# Table of effective hole mass, formation energy and minimum direct gap for crystals of space group Amm2

Listed here are 11 crystals of space group Amm2 together with their effective hole mass, formation energy and minimum direct gap, as calculated in SIESTA at the LDA level.

```
crystal,hole mass (mₑ),formation energy (eV/atom),minimum direct gap (eV)
MgCd3Se2S2,0.3,-0.812,1.2
BaSrZr2O6,1.2,-3.793,3.4
BaZr2PbO6,1.6,-3.346,3.7
Al4As3P,0.3,-0.520,1.3
MgPb5Se2S4,0.2,-0.676,0.8
Mg2Cd2TeSeS2,0.4,-0.898,1.1
SiPN3,0.7,-1.119,1.3
Zr3GeO8,1.5,-3.418,2.5
Mg7PbTe2Se6,1.8,-1.002,2.1
MgZr4ZnO10,3.2,-3.536,4.3
GePN3,0.8,-0.529,0.8
```

In terms of effective hole mass, MgZr4ZnO10 comes top with 3.2 mₑ and MgPb5Se2S4 bottom with 0.2 mₑ. On the whole, the minimum direct gap tends to be larger where the effective hole mass is larger. GePN3 and Al4As3P run against this trend. The effective hole mass of GePN3 is larger (0.8 mₑ versus 0.3 mₑ), while its minimum direct gap is smaller (0.8 eV versus 1.3 eV).